Computed outward shift of the neighbours, maximum shift of a host atom, gap between filled and empty levels and defect formation energy for point defects in crystals that contain selenium

For 10 point defects in crystals that contain selenium, the outward shift of the neighbours, maximum shift of a host atom, gap between filled and empty levels and defect formation energy given here were obtained from LDA calculations carried out with SIESTA 5.4.2.

```
crystal     crystal structure                                                                  defect  mean outward shift of neighbours (Å)  max. shift of a host atom (Å)  gap between filled and empty levels (eV)  defect formation energy (eV)
NaCuSe                 P4/nmm                                            Se vacancy, cell of 23 atoms                                -0.310                           1.07                                     0.927                         2.995
HfSe2               CdI2 type  Hf vacancy, +1.5% biaxial strain in the (0001) plane, cell of 26 atoms                                 0.036                           0.92                                     0.261                         6.072
Cd5Te2SeS2                R3m                               S vacancy (site 2 of 2), cell of 29 atoms                                -0.207                           0.87                                     0.374                         3.365
Cd2AsPSe6                   –                Se-on-Cd antisite (site 2 of 2), sheet, cell of 30 atoms                                 0.097                           0.65                                     0.471                         2.636
In4Se3S                  P3m1                              Se vacancy (site 1 of 3), cell of 31 atoms                                -0.289                           0.30                                     0.400                         2.236
MoTeSe                  P-6m2                      Te-on-Mo antisite (next to 6 Se), cell of 24 atoms                                 0.158                           0.18                                     0.035                         4.557
ZnBeSe2                  P3m1                                     Be-on-Zn antisite, cell of 36 atoms                                -0.164                           0.18                                     2.493                        -0.458
ZnCd3Se4                P-43m                                     Zn-on-Cd antisite, cell of 32 atoms                                -0.143                           0.14                                     0.696                        -0.059
Mo2SeS3                Pmn2_1                               S vacancy (site 2 of 3), cell of 23 atoms                                -0.026                           0.05                                     0.077                         3.808
In2SeS                      –                               S-on-Se antisite, sheet, cell of 36 atoms                                -0.027                           0.04                                     1.789                        -0.267
```

The defect formation energy is highest for the Hf vacancy in HfSe2, at 6.072 eV, and lowest for the Be-on-Zn antisite in ZnBeSe2, at -0.458 eV. The defect formation energy and the gap between filled and empty levels tend to move in opposite directions: where the defect formation energy is higher, the gap between filled and empty levels is mostly smaller. The Se vacancy in NaCuSe and the Se vacancy in In4Se3S go against this: the Se vacancy in NaCuSe has the higher defect formation energy of the two (2.995 eV against 2.236 eV), yet its gap between filled and empty levels is larger (0.927 eV against 0.400 eV). Only neutral defects are treated, and the energies assume that atoms are exchanged with the pure elements.